Electronic permittivity, minimum optical phonon frequency, density and maximum zone-centre phonon frequency without LO shift for a set of crystals of three elements

The electronic permittivity, minimum optical phonon frequency, density and maximum zone-centre phonon frequency without LO shift of 8 crystals of three elements were computed with the unnamed plane-wave code, using r2SCAN, and are shown in the following table.

| crystal | electronic relative permittivity | min. optical phonon at Γ (cm⁻¹) | density (g/cm³) | max. phonon at Γ, no LO shift (cm⁻¹) |
|---|---|---|---|---|
| HfSO (P2_13) | 6.53 | 107.57 | 8.21 | 597.1 |
| PbZrO3 (cubic perovskite) | 6.17 | -134.71 | 7.99 | 546.3 |
| Na2PtO2 (Immm) | 4.15 | 138.50 | 6.71 | 557.6 |
| CdSiO3 (R-3) | 3.80 | 123.04 | 6.05 | 788.7 |
| Zn5CdTe6 (P31m) | 7.62 | 39.31 | 5.63 | 182.5 |
| SiGe5N8 (I-4) | 5.13 | 162.85 | 5.45 | 886.5 |
| Al2InN3 (P3m1) | 5.17 | 111.59 | 4.84 | 801.1 |
| Si9Ge3N16 (P1) | 4.19 | 159.34 | 3.78 | 1032.9 |

There is a tendency for the maximum zone-centre phonon frequency without LO shift to be lower when the density is higher. One exception is HfSO. Its density is higher than that of Zn5CdTe6 (8.21 g/cm³ against 5.63 g/cm³), and still its maximum zone-centre phonon frequency without LO shift, at 597.1 cm⁻¹, is higher than that of Zn5CdTe6, at 182.5 cm⁻¹. The 4 crystals that contain oxygen have a mean density of 7.24 g/cm³. For the others, the mean is 4.92 g/cm³. Of the crystals in the table, HfSO has the highest density (8.21 g/cm³) and Si9Ge3N16 the lowest (3.78 g/cm³).

By convention, imaginary phonon frequencies are listed in the table as negative numbers. Any such entry indicates that the structure, as built here, is not stable.